This table covers 8 crystals that contain germanium. For each crystal it gives density and minimum direct gap. The values come from PBEsol calculations run in VASP.

```
crystal           density (g/cm³)  minimum direct gap (eV)
ZrSi2GeO8 (C2)               2.81                      4.6
GeSnO4 (R-3m)                2.87                      2.0
CdGe2SnO7 (C2)               5.69                      2.0
TiGe3O8 (P-43m)              5.91                      1.2
GeSn3O8 (Immm)               6.69                      0.9
Hf2WGeO8 (P2)                7.51                      0.8
ZnGe2SnN4 (Cm)               6.00                      0.8
HfTi2GeO8 (P422)             6.72                      0.6
```

In this table, a larger minimum direct gap tends to go with a lower density. The tendency has exceptions. GeSn3O8 and ZnGe2SnN4 are an example of an exception. Although the minimum direct gap of GeSn3O8 is larger, at 0.9 eV against 0.8 eV, its density is higher, at 6.69 g/cm³ against 6.00 g/cm³. The minimum direct gap is largest for ZrSi2GeO8 (4.6 eV) and smallest for HfTi2GeO8 (0.6 eV).